The following table gives calculated values for 12 sheets that contain hafnium: the mean nearest-neighbour distance, work function and density of states near the Fermi level, obtained with LDA in SIESTA 5.4.2.

```
crystal             form  mean nearest-neighbour distance (Å)  work function (eV)  DOS within 0.2 eV of the Fermi level (states/eV per atom)
HfVS4       single layer                                 2.39               5.879                                                      0.576
HfVTe4      single layer                                 2.74               5.069                                                      0.566
HfVSe4      single layer                                 2.54               5.647                                                      0.504
Hf2VS6      single layer                                 2.42               5.995                                                      0.467
HfTaSe4     single layer                                 2.60               5.138                                                      0.388
HfTe2           5 layers                                 2.85               5.032                                                      0.287
HfTiTe2Se2      2 layers                                 2.63               5.187                                                      0.274
HfTeSe          2 layers                                 2.71               5.015                                                      0.223
HfSnSe2S2       2 layers                                 2.56               6.069                                                      0.201
Hf3SnSe8        2 layers                                 2.65               5.933                                                      0.176
HfTeSe2     single layer                                 2.67               4.942                                                      0.161
HfTaSn2S8   single layer                                 2.50               5.989                                                      0.140
```

Sorting the crystals by mean nearest-neighbour distance leaves the density of states near the Fermi level without any clear order, so the two appear unrelated in this set. The highest density of states near the Fermi level belongs to HfVS4, at 0.576 states/eV per atom. The lowest density of states near the Fermi level belongs to HfTaSn2S8, at 0.140 states/eV per atom. If we take only the 4 crystals that contain vanadium, the mean density of states near the Fermi level is 0.528 states/eV per atom. The crystals outside this group give a mean of 0.231 states/eV per atom.